**Data set on films with (110) faces, with minimum direct gap, ionisation energy and electron affinity**

For 9 films with (110) faces, minimum direct gap, ionisation energy and electron affinity were calculated with WC in PySCF and are given in the table. The structures used here came from an earlier relaxation with PBE.

| crystal | crystal structure | film | minimum direct gap (eV) | ionisation energy (eV) | electron affinity (eV) |
|---|---|---|---|---|---|
| Li2S(110) | antifluorite | 6.1 Å | 3.47 | 5.356 | 2.147 |
| PbTe(110) | rock salt | 9.3 Å | 0.98 | 4.844 | 3.924 |
| In3SbP2(110) | – | 13 Å, Sb at the surface | 0.32 | 4.292 | 3.973 |
| ZnSe(110) | – | 12 Å, Se at the surface | 1.58 | 5.592 | 4.015 |
| Zn3Se2S(110) | – | 12 Å, S at the surface | 1.51 | 5.615 | 4.108 |
| InP(110) | – | 13 Å, P at the surface | 0.95 | 5.250 | 4.304 |
| InAs(110) | zinc blende | 13.1 Å | 0.45 | 4.860 | 4.412 |
| CsKSnCl6(110) | F-43m | 7.4 Å | 2.69 | 7.186 | 4.494 |
| BN(110) | zinc blende | 6.4 Å | 2.50 | 6.673 | 4.527 |

The largest minimum direct gap was found for Li2S(110), at 3.47 eV. The smallest minimum direct gap was that of In3SbP2(110), at 0.32 eV. A tendency showed between minimum direct gap and ionisation energy: the two mostly rose together. Li2S(110) and Zn3Se2S(110) did not fit the tendency. Li2S(110) had the larger minimum direct gap, 3.47 eV against 1.51 eV, and still the lower ionisation energy, 5.356 eV against 5.615 eV. A mean minimum direct gap of 0.57 eV was found for the 3 crystals that contain indium, and of 2.12 eV for the others.